**Computed values for crystals of space group I4/mmm: elastic constant C11, basal-plane phonon-limited resistivity at 300 K and Debye temperature**

The table below lists the calculated elastic constant C11, basal-plane phonon-limited resistivity at 300 K and Debye temperature of 11 crystals of space group I4/mmm, obtained with PBEsol in the unnamed plane-wave code.

```
crystal,C11 (GPa),basal-plane phonon-limited resistivity at 300 K (μΩ cm),elastic Debye temperature (K)
TiAl3,202,9.65,680
ZrCo2Si2,332,17.43,590
HfTa3C4,712,15.66,582
TaMo2,457,3.69,397
YAg2B2C,210,17.69,390
Ta2Mo3,452,4.84,374
TaAs2,273,13.18,373
TaW2,480,3.36,345
Al3Ag,156,6.20,307
TaNb7,230,18.73,245
LuAu2,154,8.40,216
```

No obvious connection between the elastic constant C11 and the basal-plane phonon-limited resistivity at 300 K emerges from these values.